## Table: effective hole mass, density and minimum direct gap for crystals that contain mercury

For 15 crystals that contain mercury, the effective hole mass, density and minimum direct gap were computed with PBE in the unnamed code. The table shows them.

| crystal | structure | hole mass (mₑ) | density (g/cm³) | minimum direct gap (eV) |
|---|---|---|---|---|
| HgSnPb4Se6 | P-3m1 | 0.26 | 7.8 | 0.319 |
| HgSnPb4S6 | P-3m1 | 0.31 | 7.2 | 0.419 |
| ZnHg2Se3 | C2 | 1.06 | 7.1 | 1.045 |
| Hg4GeSnSe8 | C2 | 0.14 | 6.6 | 0.323 |
| Hg2Pb2SeS3 | R3m | 0.68 | 6.4 | 0.755 |
| HgPbS2 | P3m1 | 0.73 | 6.3 | 0.798 |
| GaInHgTe4 | I-4 | 0.16 | 5.9 | 0.609 |
| Zn3HgTe2SeS | Cm | 0.11 | 5.8 | 0.337 |
| Be3CdHgSe5 | Imm2 | 0.29 | 5.6 | 1.160 |
| ZnHgSiSe4 | I-4 | 0.79 | 5.4 | 1.290 |
| Zn3HgSeS3 | P3m1 | 0.30 | 5.3 | 0.744 |
| Mg2Hg2SeS3 | R3m | 0.26 | 5.0 | 0.607 |
| Ba4HgSnS6 | P-3m1 | 5.71 | 4.9 | 1.145 |
| MgHgS2 | Cm | 0.47 | 4.8 | 0.948 |
| Sc2HgS4 | P-42m | 1.53 | 3.7 | 1.587 |

On the whole, the minimum direct gap is larger where the effective hole mass is larger. Hg2Pb2SeS3 and Be3CdHgSe5 go against this. The effective hole mass of Hg2Pb2SeS3 is larger (0.68 mₑ against 0.29 mₑ), but its minimum direct gap is smaller (0.755 eV against 1.160 eV). HgSnPb4Se6 is another exception. Its effective hole mass is larger than that of Zn3HgTe2SeS (0.26 mₑ against 0.11 mₑ), yet its minimum direct gap is smaller (0.319 eV against 0.337 eV). The effective hole mass ranges from 0.11 mₑ for Zn3HgTe2SeS to 5.71 mₑ for Ba4HgSnS6. Densities from PBE are usually slightly too low, because its volumes are usually slightly larger than measured.